**Calculated electron affinity, ionisation energy, mean nearest-neighbour distance and minimum direct gap for films that contain strontium**

Below are calculated values of the electron affinity, ionisation energy, mean nearest-neighbour distance and minimum direct gap for 14 films that contain strontium, obtained with PBEsol in GPAW.

| crystal | crystal structure | film | electron affinity (eV) | ionisation energy (eV) | mean nearest-neighbour distance (Å) | minimum direct gap (eV) |
|---|---|---|---|---|---|---|
| Sr3Cl2F4(111) | – | 10 Å, Cl at the surface | 3.26 | 8.597 | 2.569 | 5.34 |
| SrCaF4(101) | P4/mmm | 6.5 Å | 1.33 | 7.715 | 2.367 | 6.39 |
| SrZn2P2(11-20) | P-3m1 | 6.1 Å | 3.13 | 3.917 | 2.496 | 0.79 |
| BaSr2O3(10-10) | P-3m1 | 6.4 Å | 1.15 | 1.512 | 2.329 | 0.63 |
| SrCdF4(11-20) | R-3m | 7.9 Å | 2.68 | 6.698 | 2.301 | 4.26 |
| BaSrPI(11-20) | R3m | 9.2 Å | 1.98 | 3.285 | 3.039 | 1.31 |
| Sr2ICl3(010) | – | 13 Å, I at the surface | 2.85 | 6.671 | 2.907 | 3.84 |
| SrSe(110) | rock salt | 11.0 Å | 2.39 | 4.038 | 3.032 | 1.65 |
| Sr2BrCl3(010) | – | 13 Å, Br at the surface | 2.69 | 7.186 | 2.868 | 4.60 |
| SrS(001) | – | 15 Å, Sr at the surface | 2.23 | 4.580 | 2.962 | 2.35 |
| BaSrZnAs2(11-20) | P3m1 | 6.6 Å | 2.87 | 3.811 | 2.725 | 0.94 |
| Sr2Cl3F(010) | – | 13 Å, F at the surface | 1.45 | 6.458 | 2.696 | 5.01 |
| SrAlGaSe4(100) | P4/nbm | 15.3 Å | 4.13 | 6.043 | 2.519 | 2.05 |
| CsSrBr3(001) | Pnma | 4.0 Å | 2.22 | 6.081 | 3.031 | 3.86 |

At one end of the range sits BaSrPI(11-20), whose mean nearest-neighbour distance is 3.039 Å, and at the other end sits SrCdF4(11-20), with 2.301 Å. The ionisation energy does not follow the mean nearest-neighbour distance in any evident way here. BaSr2O3(10-10) and SrCdF4(11-20) differ little in mean nearest-neighbour distance, at 2.329 Å and 2.301 Å, but clearly in ionisation energy, at 1.512 eV and 6.698 eV.